For 6 crystals of space group P-4m2 that contain arsenic, the lattice parameter a and density were calculated with SevenNet-0+D3(BJ), using SevenNet, and are given below. The mean atomic mass in the table was not a result of the calculations but followed from the formula.

| crystal | a (Å) | mean atomic mass (u) | density (g/cm³) |
|---|---|---|---|
| In2BiAs | 4.46 | 128.4 | 6.4 |
| Al2BiAs | 4.13 | 84.5 | 5.2 |
| AlInAs2 | 4.15 | 72.9 | 4.7 |
| GaAlAs2 | 4.01 | 61.6 | 4.5 |
| Al2SbAs | 4.14 | 62.7 | 4.1 |
| Al2AsP | 3.92 | 40.0 | 3.1 |

The largest lattice parameter a in the table, 4.46 Å, was found for In2BiAs. The smallest, 3.92 Å, was found for Al2AsP. Crystals with a larger lattice parameter a mostly had a higher mean atomic mass as well. The tendency did not hold for AlInAs2 and Al2BiAs. AlInAs2 had a lattice parameter a of 4.15 Å and a mean atomic mass of 72.9 u, while Al2BiAs had 4.13 Å and 84.5 u, so the larger lattice parameter a came with the lower mean atomic mass.